The following table gives calculated maximum gap near the Fermi level, change in volume per atom and maximum atomic spin moment for 11 point defects in crystals that contain oxygen. The calculations used PBEsol as implemented in the unnamed plane-wave code.

```
crystal,crystal structure,defect,max. gap near the Fermi level (eV),change in volume (%),max. spin moment of an atom (μB)
CO2,P3_121,"Al-doped, cell of 54 atoms",6.12,4.7,0.1
LaNbO4,I4_1/a,"Hf-doped, cell of 48 atoms",4.01,0.0,0.1
SiO2,P3_221,"Al-doped, cell of 54 atoms",5.50,1.5,0.1
Li7BiO6,R3,"F-doped, cell of 28 atoms",1.92,3.7,0.2
SiGeO4,Cmmm,"Ag-doped, −1.5% biaxial strain in the (001) plane, cell of 48 atoms",2.18,1.9,0.3
HfO2,P2_1/c,12.5% Cd,3.97,2.1,0.4
Na2SO4,Fddd,"N-doped, cell of 28 atoms",3.67,1.1,0.4
TiSiO4,P2_1,4.17% N,2.80,0.6,0.5
MgZnSi2O6,R3,7.14% V,2.37,0.9,0.8
ScTaO4,P2/c,"C-doped, cell of 24 atoms",1.29,2.0,1.0
LiLa2FeO6,R-3,"F-doped, cell of 40 atoms",0.77,0.2,2.1
```

As the maximum atomic spin moment increases, the maximum gap near the Fermi level tends to decrease. Take TiSiO4 with 4.17% N and F-doped Li7BiO6. The maximum atomic spin moment of TiSiO4 with 4.17% N is larger, 0.5 μB against 0.2 μB, but its maximum gap near the Fermi level, 2.80 eV, is larger than that of F-doped Li7BiO6, 1.92 eV.